The substitution energy, change in volume per atom and density of states near the Fermi level of point defects in crystals that contain germanium from calculation

Table 1 lists the substitution energy, change in volume per atom and density of states near the Fermi level of 6 point defects in crystals that contain germanium. I calculated all values with r2SCAN+rVV10 in the unnamed code.

\begin{tabular}{lrrrrr}
\hline
crystal & crystal structure & defect & substitution energy (eV) & change in volume (\%) & DOS within 0.4 eV of the Fermi level (states/eV per atom) \\
\hline
GeSn6C5 & P3m1 & As-doped, cell of 36 atoms & 0.110 & 3.873 & 0.2 \\
SrNi2Ge & P6\_3/mmc & Ag-doped, cell of 32 atoms & 0.740 & 1.479 & 0.6 \\
Ge3Bi2Te6 & R3m & I-doped, cell of 33 atoms & 0.155 & 0.342 & 0.3 \\
Fe3Ge & Fm-3m & Ni-doped, cell of 32 atoms & -0.651 & 0.181 & 0.7 \\
ScGeSbTe4 & R3m & Hg-doped, cell of 28 atoms & -0.164 & -0.462 & 0.1 \\
Ge2Sb2Te5 & P-3m1 & Se-doped, cell of 36 atoms & -0.174 & -0.487 & 0.2 \\
\hline
\end{tabular}

The change in volume per atom and the substitution energy broadly go together in this table. A larger change in volume per atom usually comes with a higher substitution energy. An exception is As-doped GeSn6C5: its change in volume per atom of 3.873 % is larger than that of Ag-doped SrNi2Ge (1.479 %), but its substitution energy is lower, 0.110 eV compared with 0.740 eV.

Splitting the table, the 3 crystals that contain tellurium average −0.202 % in change in volume per atom, while the others average 1.844 %. I find the largest change in volume per atom for As-doped GeSn6C5 (3.873 %) and the smallest change in volume per atom for Se-doped Ge2Sb2Te5 (−0.487 %). The defects considered here carry no charge. Their energies are referenced to the pure elements, with which atoms are exchanged.